In this section I turn to 6 crystals that contain lithium. Their elastic constant C12 and minimum direct gap, as listed below, come from calculations with PBEsol+D3 that I carried out in SIESTA 5.4.2.

\begin{tabular}{lrrr}
\hline
crystal & structure & C12 (GPa) & minimum direct gap (eV) \\
\hline
LiZnN & half-Heusler & 25.8 & 0.8 \\
LiInS2 & R-3m & 35.0 & 1.7 \\
Li2CdSnS4 & I-42m & 48.6 & 1.9 \\
Li4NF & I4\_1/a & 40.6 & 2.4 \\
LiInO2 & R-3m & 85.8 & 2.5 \\
Li2S & antifluorite & 23.1 & 4.4 \\
\hline
\end{tabular}

Of the crystals in the table, LiInO2 has the highest elastic constant C12, 85.8 GPa, and Li2S the lowest, 23.1 GPa. I can see no clear relation between minimum direct gap and elastic constant C12 in this table.